Results for point defects in crystals that contain selenium: maximum shift of a host atom and defect formation energy

For 8 point defects in crystals that contain selenium, the maximum shift of a host atom and defect formation energy were computed at the PBE+D3(BJ) level with CP2K 2026.2. The table gives the results.

| crystal | crystal structure | defect | max. shift of a host atom (Å) | defect formation energy (eV) |
|---|---|---|---|---|
| GeSn2Se6 | C2/m | Ge-on-Se antisite (next to 1 Ge and 2 Sn), cell of 27 atoms | 0.81 | 0.240 |
| SnSeS | P3m1 | Sn interstitial, +0.8% biaxial strain in the (0001) plane, cell of 28 atoms | 0.50 | 0.945 |
| AgSe | zinc blende | Se-on-Ag antisite, cell of 32 atoms | 0.09 | 0.110 |
| InAgSe2 | P-4m2 | Ag-on-In antisite, cell of 32 atoms | 0.07 | 1.864 |
| Se | P3_121 | Se vacancy, cell of 26 atoms | 0.15 | 1.322 |
| Ge2Se3S | – | Se vacancy (site 3 of 3), sheet, cell of 35 atoms | 0.28 | 0.040 |
| ZnCdSe2 | R3m | Cd-on-Zn antisite, +2% biaxial strain in the (0001) plane, cell of 28 atoms | 0.16 | 0.004 |
| Sb4Te3Se3 | P2/m | Sb vacancy (site 1 of 2), cell of 29 atoms | 0.38 | 1.669 |

The maximum shift of a host atom spans from 0.07 Å for the Ag-on-In antisite in InAgSe2 to 0.81 Å for the Ge-on-Se antisite in GeSn2Se6. Sorting the crystals by maximum shift of a host atom gives no recognizable pattern in the defect formation energy.

Defect energies are given for neutral defects, with atoms exchanged with the pure elements.